### The ionisation energy, electron affinity and mean nearest-neighbour distance of films with (100) faces that contain carbon

This table covers 12 films with (100) faces that contain carbon. Their ionisation energy, electron affinity and mean nearest-neighbour distance were obtained from calculations with PBE in GPAW 26.7.0.

```
crystal,crystal structure,film,ionisation energy (eV),electron affinity (eV),mean nearest-neighbour distance (Å)
Ge5C(100),Imm2,3.8 Å,4.778,4.037,2.0932
CaSc2CO2(100),I4/mmm,3.9 Å,2.370,1.861,2.1004
CaPbB4C4(100),I422,5.4 Å,4.611,3.864,1.6824
Si2GeSnC2(100),I-4m2,3.5 Å,3.824,3.710,1.9747
CO2(100),P4_12_12,6.1 Å,9.359,4.350,1.2912
Si3Ge2C(100),I-4m2,3.6 Å,4.287,4.255,2.1002
Si2Ge2SnC(100),Imm2,3.8 Å,4.888,4.065,2.0573
Si3GeC2(100),C2,15.2 Å,4.711,4.688,1.9831
Si2GeC(100),Pmn2_1,3.4 Å,4.854,4.056,1.9395
Si3C(100),Fmm2,6.8 Å,4.942,4.348,1.8793
Si2PbC3(100),Imm2,6.5 Å,5.055,4.747,1.8961
Si2C(100),Imm2,8.1 Å,5.163,5.023,1.9503
```

Among the crystals listed, Si2C(100) has the largest electron affinity, at 5.023 eV, and CaSc2CO2(100) the smallest electron affinity, at 1.861 eV. Where the electron affinity is larger, the ionisation energy is usually higher too. Take Si3Ge2C(100) and Ge5C(100). The electron affinity of Si3Ge2C(100) is larger, 4.255 eV against 4.037 eV, but its ionisation energy, 4.287 eV, is lower than that of Ge5C(100), 4.778 eV. Averaged over the 8 crystals that contain silicon, the electron affinity is 4.361 eV, compared with 3.528 eV for the remaining entries. A close match in electron affinity between CO2(100) (4.350 eV) and Si3C(100) (4.348 eV) does not extend to the ionisation energy, which is 9.359 eV and 4.942 eV respectively.